## Values of formation energy and lattice parameter c for crystals of space group I-42m

Each row holds one of 11 crystals of space group I-42m. The columns give formation energy and lattice parameter c. The values come from calculations with SOGGA in VASP.

```
crystal     formation energy (eV/atom)  c (Å)
ZnCu2GeSe4                     -0.3074  11.05
CaCu2GeSe4                     -0.5662   9.83
CoCu2GeSe4                     -0.1439  10.87
Mg2AlCuSe4                     -0.8233  11.50
Li2HgPbTe4                     -0.3231  12.48
CdCu2SnTe4                     -0.1346  12.22
Mg2GaAgSe4                     -0.7518  11.33
Cu2HgPbTe4                     -0.0325  12.42
CdCu2SnSe4                     -0.3108  11.35
Cu2HgSnS4                      -0.3177  10.83
Cu2HgSnSe4                     -0.2349  11.36
```

At -0.0325 eV/atom, Cu2HgPbTe4 has the highest formation energy in the table. At the other end stands Mg2AlCuSe4, with -0.8233 eV/atom. In this table the formation energy and the lattice parameter c show no clear relation. In the table, 3 crystals contain tellurium. Their mean formation energy is -0.1634 eV/atom, against -0.4320 eV/atom for the rest.